Using VASP 6.6.1 at the rev-vdW-DF2 level, we computed the density of states near the Fermi level and volume per atom of 12 crystals of three elements. The table collects these results.

| crystal | DOS within 0.2 eV of the Fermi level (states/eV per atom) | volume per atom (Å³) |
|---|---|---|
| Ga2PN (Amm2) | 0.030 | 17.0 |
| CdSiF6 (P4/mmm) | 0.085 | 17.4 |
| CdSiP2 (R3m) | 0.272 | 22.1 |
| SiTe3O (Cm) | 0.316 | 26.1 |
| CdCu3S4 (P4mm) | 0.338 | 19.1 |
| In2PN (P-3m1) | 0.402 | 17.0 |
| HfNbN2 (P4/mmm) | 0.441 | 11.2 |
| NbFeTe4 (P2/m) | 0.549 | 25.4 |
| NiSBr (Pmmn) | 0.578 | 19.9 |
| HfNbTe4 (P2/m) | 0.592 | 27.8 |
| Ti2AlMo (P4/mmm) | 0.676 | 15.9 |
| ScBSb2 (Pmma) | 0.811 | 21.8 |

We looked for a link between the density of states near the Fermi level and the volume per atom in this table and found none that is clear. No crystal in the table exceeds ScBSb2 in density of states near the Fermi level (0.811 states/eV per atom), and none falls below Ga2PN (0.030 states/eV per atom). Split the table into the 3 crystals that contain silicon and the rest. The mean density of states near the Fermi level is 0.224 states/eV per atom in the first group and 0.491 states/eV per atom in the second.